A table of crystals of space group Cmmm that contain oxygen with their formation energy, phonon-limited electron mobility at 300 K, lattice parameter c and lattice parameter b

We consider 7 crystals of space group Cmmm that contain oxygen. Their formation energy, phonon-limited electron mobility at 300 K, lattice parameter c and lattice parameter b, given in the table, are results of r2SCAN calculations carried out in VASP 6.6.1. For the mobility, the bands were fitted to HSE06 in VASP, and the electron–phonon couplings come from a GGA in Quantum ESPRESSO.

```
crystal  formation energy (eV/atom)  electron mobility at 300 K (cm²/(V s))  c (Å)   b (Å)
SiGeO4                        −2.36                                  349.04  2.775  6.1115
HfGeO4                        −2.80                                  209.83  3.044  6.6276
ScAsO4                        −2.36                                  213.18  2.956  6.7402
HfSnO4                        −2.89                                  186.99  3.193  6.8153
ScSbO4                        −2.61                                  222.89  3.138  6.8872
MgZn3O4                       −1.93                                  305.56  3.015  8.5129
MgCd3O4                       −1.64                                  355.13  3.253  9.2451
```

A higher formation energy is generally accompanied by a higher phonon-limited electron mobility at 300 K in this table. One exception is ScAsO4. Its formation energy of −2.36 eV/atom exceeds the −2.61 eV/atom of ScSbO4, while its phonon-limited electron mobility at 300 K, at 213.18 cm²/(V s), is lower than that of ScSbO4, at 222.89 cm²/(V s).